## Calculated Poisson's ratio, bulk modulus, mean nearest-neighbour distance and Young's modulus of crystals that contain bismuth

For 6 crystals that contain bismuth, the Poisson's ratio, bulk modulus, mean nearest-neighbour distance and Young's modulus were calculated with r2SCAN+rVV10, using the unnamed code, and are collected in the table that follows.

| crystal | Poisson's ratio | bulk modulus (GPa) | mean nearest-neighbour distance (Å) | Young's modulus (GPa) |
|---|---|---|---|---|
| In2Ag3BiO6 (C2/m) | 0.40 | 121 | 2.11 | 71.87 |
| LaBiTe2O (P4/nmm) | 0.34 | 54 | 2.73 | 50.96 |
| AlInBiP (R3m) | 0.29 | 56 | 2.50 | 70.69 |
| Al3In3Bi3AsP2 (Cm) | 0.29 | 55 | 2.52 | 69.25 |
| AlInBiAs (R3m) | 0.29 | 52 | 2.57 | 66.34 |
| Bi5SbTe3Se3 (P3m1) | 0.25 | 34 | 3.01 | 51.49 |

Of the crystals in the table, Bi5SbTe3Se3 has the largest mean nearest-neighbour distance, at 3.01 Å, and In2Ag3BiO6 the smallest, at 2.11 Å. A higher bulk modulus is generally accompanied by a smaller mean nearest-neighbour distance in this table. Consider, as a counterexample, LaBiTe2O and AlInBiAs. The bulk modulus is 54 GPa for LaBiTe2O and 52 GPa for AlInBiAs, whereas the mean nearest-neighbour distance is 2.73 Å and 2.57 Å, so the mean nearest-neighbour distance of LaBiTe2O is larger despite its higher bulk modulus.

Calculations such as these cannot tell us whether every crystal listed can actually be made, and some are known only on paper.